## Computed effective electron mass, mean nearest-neighbour distance and band gap of crystals that contain cadmium

Here we have 16 crystals that contain cadmium, and the table gives their effective electron mass, mean nearest-neighbour distance and band gap as we calculate them with PBE in VASP 6.6.1.

```
crystal	electron mass (mₑ)	mean nearest-neighbour distance (Å)	band gap (eV)
Sc2CdO4 (spinel)	0.36	2.15	2.74
ZnAl4CdO8 (C2/m)	0.30	1.89	2.42
Cd2SeSO8 (C2/m)	0.44	1.70	1.98
Mg2Zn5CdS8 (R3m)	0.18	2.38	1.71
MgCd2SnS4 (Pmm2)	0.39	2.53	1.19
GaInCdO4 (Imma)	0.16	2.09	1.03
ZnBe2CdTeSe3 (Pmm2)	0.15	2.39	0.96
Cd4SeS3 (P-43m)	0.10	2.59	0.87
MgZnCd2Te3Se (Pmm2)	0.09	2.68	0.85
Zn3CdTeSe2S (Pmm2)	0.09	2.47	0.76
Mg2ZnCdS4 (P4mm)	0.31	2.58	0.63
Zn2Cd2Te3Se (Fmm2)	0.06	2.63	0.63
Cd3TeSeS (Cc)	0.07	2.64	0.54
Cd3HgS4 (P3m1)	0.08	2.57	0.52
MnCd2SeS2 (P3m1)	0.08	2.54	0.36
CdSn2O5 (Cmcm)	0.17	2.08	0.35
```

If we compare any two crystals, the one with the larger mean nearest-neighbour distance most often has the smaller effective electron mass. MgCd2SnS4 breaks this: its mean nearest-neighbour distance is 2.53 Å against 2.09 Å for GaInCdO4, so it has the larger mean nearest-neighbour distance, yet its effective electron mass of 0.39 mₑ is larger than the 0.16 mₑ of GaInCdO4. Now look at Mg2ZnCdS4 and ZnBe2CdTeSe3, which give another exception. The mean nearest-neighbour distance of Mg2ZnCdS4 is larger (2.58 Å versus 2.39 Å), but its effective electron mass comes out larger than that of ZnBe2CdTeSe3 (0.31 mₑ versus 0.15 mₑ). Compare Mg2ZnCdS4 and Cd3HgS4. Their mean nearest-neighbour distance is nearly equal (2.58 Å and 2.57 Å), while their effective electron mass is clearly apart (0.31 mₑ and 0.08 mₑ). MgZnCd2Te3Se has the largest mean nearest-neighbour distance in the table, 2.68 Å, and Cd2SeSO8 has the smallest, 1.70 Å.